Results for films with (010) faces, work function and density of states near the Fermi level

Below are work function and density of states near the Fermi level for 13 films with (010) faces. Every value comes from vdW-DF-cx calculations done in SIESTA 5.4.2. The geometries used here come from an earlier relaxation with PBE.

| crystal | crystal structure | film | work function (eV) | DOS within 0.2 eV of the Fermi level (states/eV per atom) |
|---|---|---|---|---|
| In3Ag2Au3Pd4(010) | Imm2 | 18.9 Å | 4.327 | 0.375 |
| NaY2ScS4(010) | C2/m | 5.8 Å | 2.495 | 0.470 |
| PdPtSi2(010) | Pmc2_1 | 6.1 Å | 4.922 | 0.483 |
| PdPtSiGe(010) | Pmc2_1 | 6.2 Å | 4.749 | 0.507 |
| Ru2AsP(010) | Pmc2_1 | 19.4 Å | 3.993 | 0.533 |
| W3MoSi8(010) | Cmmm | 7.9 Å | 4.452 | 0.533 |
| Ba3Al2Si2(010) | Immm | 7.7 Å | 1.948 | 0.594 |
| Sc2Pt3Si2(010) | Pbam | 4.4 Å | 3.583 | 0.599 |
| WMoC(010) | P2_12_12 | 5.2 Å | 3.532 | 0.650 |
| LaNiC2(010) | Amm2 | 4.6 Å | 2.958 | 0.755 |
| TaW(010) | Cmmm | 9.3 Å | 4.441 | 0.781 |
| VMo4(010) | Fmmm | 4.4 Å | 4.285 | 1.086 |
| CoNiPt(010) | Imm2 | 3.6 Å | 4.839 | 1.652 |

For this set, work function shows no obvious dependence on density of states near the Fermi level. Range of work function: from 1.948 eV for Ba3Al2Si2(010) up to 4.922 eV for PdPtSi2(010).